This section turns to 7 point defects in crystals that contain germanium, whose change in volume per atom and distance to the site's neighbours were computed with MS2 as implemented in GPAW and are listed in the table that follows.

| crystal | crystal structure | defect | change in volume (%) | mean distance to neighbours (Å) |
|---|---|---|---|---|
| CoGe | P2_13 | 25% Cu | 3.5 | 2.641 |
| SiGe7 | P3m1 | 14.3% Ga | 0.4 | 2.470 |
| SiGe3 | P3m1 | 16.7% As | 1.3 | 2.455 |
| Ge | P6_3/mmc | 3.12% P | 0.1 | 2.434 |
| SiGe5 | P6_3mc | P-doped, cell of 36 atoms | 0.0 | 2.425 |
| Si2GeSn | Pmm2 | 25% B, +1.5% biaxial strain in the (001) plane | -5.5 | 2.156 |
| PtGeO3 | Cc | 25% Ga | -0.7 | 2.019 |

Within this set, CoGe with 25% Cu has the largest distance to the site's neighbours, at 2.641 Å, whereas PtGeO3 with 25% Ga has the smallest distance to the site's neighbours, at 2.019 Å. Looking across the table, the distance to the site's neighbours is mostly larger where the change in volume per atom is larger, even if this does not hold for every pair of crystals. SiGe3 with 16.7% As runs against this tendency: its change in volume per atom of 1.3 % is larger than that of SiGe7 with 14.3% Ga (0.4 %), yet its distance to the site's neighbours, 2.455 Å, is smaller than the 2.470 Å found for SiGe7 with 14.3% Ga.